The 14 crystals of two elements below are listed with their minimum direct gaps, computed by LDA in GPAW. Before the calculations reported here, each structure was relaxed using HSE06+D3. The mean atomic mass is fixed by the formula and does not depend on the calculations.

```json
[
  {"crystal": "HgI (I4/mmm)", "mean atomic mass (u)": 163.7, "minimum direct gap (eV)": 1.988},
  {"crystal": "HgCl (I4/mmm)", "mean atomic mass (u)": 118.0, "minimum direct gap (eV)": 3.153},
  {"crystal": "HgS (P3_221)", "mean atomic mass (u)": 116.3, "minimum direct gap (eV)": 1.549},
  {"crystal": "GeI3 (R-3)", "mean atomic mass (u)": 113.3, "minimum direct gap (eV)": 1.879},
  {"crystal": "Te2C (rutile)", "mean atomic mass (u)": 89.1, "minimum direct gap (eV)": 1.884},
  {"crystal": "WS2 (R3m)", "mean atomic mass (u)": 82.7, "minimum direct gap (eV)": 1.911},
  {"crystal": "AsSe2 (C2)", "mean atomic mass (u)": 77.6, "minimum direct gap (eV)": 1.247},
  {"crystal": "GaSe (R3m)", "mean atomic mass (u)": 74.3, "minimum direct gap (eV)": 0.777},
  {"crystal": "HfS3 (P2_1/m)", "mean atomic mass (u)": 68.7, "minimum direct gap (eV)": 0.970},
  {"crystal": "SnS2 (R-3m)", "mean atomic mass (u)": 60.9, "minimum direct gap (eV)": 1.277},
  {"crystal": "SnS2 (P6_3mc)", "mean atomic mass (u)": 60.9, "minimum direct gap (eV)": 1.475},
  {"crystal": "SiS2 (CdI2 type)", "mean atomic mass (u)": 30.7, "minimum direct gap (eV)": 1.970},
  {"crystal": "CS2 (rutile)", "mean atomic mass (u)": 25.4, "minimum direct gap (eV)": 3.139},
  {"crystal": "H4C5 (P2_1/c)", "mean atomic mass (u)": 7.1, "minimum direct gap (eV)": 3.142}
]
```

Extremes of minimum direct gap: maximum 3.153 eV (HgCl), minimum 0.777 eV (GaSe). No clear relation between mean atomic mass and minimum direct gap appears in this table.